Crystals of space group Cm: band gaps

The table lists the band gaps of 6 crystals of space group Cm, calculated with LDA in CP2K 2026.2. Prior to these calculations, each structure was relaxed using PBEsol. Mean atomic masses come from the chemical formulas, not from the calculations. Compared with measurement, band gaps from LDA are usually too small.

```
crystal      band gap (eV)  mean atomic mass (u)
ScGa3O6               2.61                  35.0
CdH2O2                1.45                  29.3
Si7Ge                 0.53                  33.7
CrAlB3                0.00                  22.3
Si5Ge3C2              0.00                  38.2
Co3Ni3Sn4S4           0.00                  68.3
```

For these crystals, knowing the mean atomic mass says little about the band gap.